## Calculated minimum direct gap and lattice parameter a of crystals of space group P4mm that contain fluorine

The table lists the minimum direct gap and lattice parameter a of 7 crystals of space group P4mm that contain fluorine, which I calculated with PBE+D3(BJ) in VASP.

| crystal | minimum direct gap (eV) | a (Å) |
|---|---|---|
| AlCuCl2F2 | 0.895 | 3.55 |
| SrCa2SnF8 | 3.863 | 4.42 |
| Sr2SnPbF8 | 3.427 | 4.42 |
| Ca2SnPbF8 | 3.360 | 4.35 |
| LiSbBr2F2 | 1.434 | 3.79 |
| Ca2CdSnF8 | 3.275 | 4.34 |
| Ba2SnPbF8 | 3.445 | 4.49 |

Ba2SnPbF8 has the largest lattice parameter a in the table (4.49 Å), and AlCuCl2F2 has the smallest lattice parameter a (3.55 Å). In general, where the lattice parameter a is larger, the minimum direct gap tends to be larger too.

Ba2SnPbF8 and SrCa2SnF8 go against this. Ba2SnPbF8 has the larger lattice parameter a of the two (4.49 Å against 4.42 Å), but its minimum direct gap of 3.445 eV is smaller than the 3.863 eV of SrCa2SnF8. The series Ca2SnPbF8 4.35 Å, Sr2SnPbF8 4.42 Å, Ba2SnPbF8 4.49 Å changes a single element down its group, and the lattice parameter a rises step by step. For the 3 crystals that contain lead, the lattice parameter a averages 4.42 Å, while the others average 4.03 Å.